For 9 crystals that contain tin, the elastic constant C11, shear modulus and maximum zone-centre phonon frequency without LO shift were calculated with PET-OMat-S using UPET 0.3.1. The results are tabulated below. The mean atomic mass in the table was not a calculated result but followed from the formula.

| crystal | structure | mean atomic mass (u) | C11 (GPa) | shear modulus (GPa) | max. phonon at Γ, no LO shift (cm⁻¹) |
|---|---|---|---|---|---|
| SiGeSn2 | P-4m2 | 84.5 | 94.60 | 31.0 | 322 |
| Sn3P4 | P6_3/m | 68.6 | 53.88 | 13.8 | 355 |
| Si4SnC5 | I-4 | 29.1 | 362.36 | 154.9 | 802 |
| SiSn | P6_3mc | 73.4 | 101.53 | 34.9 | 336 |
| Ti2SnBrN3 | P4/mmm | 48.1 | 329.02 | 74.0 | 497 |
| Ge5Sn2C | R3m | 76.6 | 107.79 | 37.0 | 562 |
| Al2AgSn2Sb | P-6m2 | 86.8 | 72.15 | 6.7 | 216 |
| Zr6GaSn | P-6m2 | 92.0 | 145.49 | 40.9 | 209 |
| Si3Sn | P3m1 | 50.7 | 123.12 | 41.1 | 444 |

A higher shear modulus tended to go with a higher elastic constant C11. Sn3P4 and Al2AgSn2Sb went against this tendency. Sn3P4 had the higher shear modulus (13.8 GPa against 6.7 GPa), yet its elastic constant C11 (53.88 GPa) was lower than that of Al2AgSn2Sb (72.15 GPa). The highest elastic constant C11 in the table belonged to Si4SnC5 (362.36 GPa), the lowest to Sn3P4 (53.88 GPa).